**Computed values of effective electron mass, density and effective hole mass for crystals that contain copper**

For each of 9 crystals that contain copper, we calculated the effective electron mass, density and effective hole mass with r2SCAN, using VASP 6.6.1, and the results are collected in the table below.

| crystal | structure | electron mass (mₑ) | density (g/cm³) | hole mass (mₑ) |
|---|---|---|---|---|
| AlGaCu2Te4 | I-4 | 0.2 | 5.57 | 0.2 |
| AlGaCu2Se4 | I-4 | 0.1 | 5.16 | 0.3 |
| LiGa2CuSe4 | I-4 | 0.2 | 4.86 | 0.5 |
| GaCuS2 | P6_3/mmc | 0.3 | 4.26 | 0.6 |
| Cu7AgO4 | P2/m | 2.7 | 6.34 | 0.8 |
| BaCuAgO2 | C2/c | 1.3 | 6.48 | 1.0 |
| CuBiO2 | Immm | 0.4 | 7.65 | 1.4 |
| CuCN | P6mm | 0.3 | 3.15 | 2.2 |
| CuBO2 | P2_1/c | 1.2 | 3.96 | 2.6 |

At one end of the range is Cu7AgO4, whose effective electron mass is largest in the table at 2.7 mₑ, and at the other end is AlGaCu2Se4, whose effective electron mass is smallest, at 0.1 mₑ. The effective hole mass follows the effective electron mass fairly well here. In most pairs of crystals, the one with the larger effective electron mass also has the larger effective hole mass. Not every pair follows this pattern. Compare Cu7AgO4 and CuCN: Cu7AgO4 has the larger effective electron mass, 2.7 mₑ to 0.3 mₑ, and still its effective hole mass, 0.8 mₑ, is smaller than the 2.2 mₑ of CuCN. If we separate out the 4 crystals that contain oxygen, their effective electron mass averages 1.4 mₑ, against 0.2 mₑ for the others.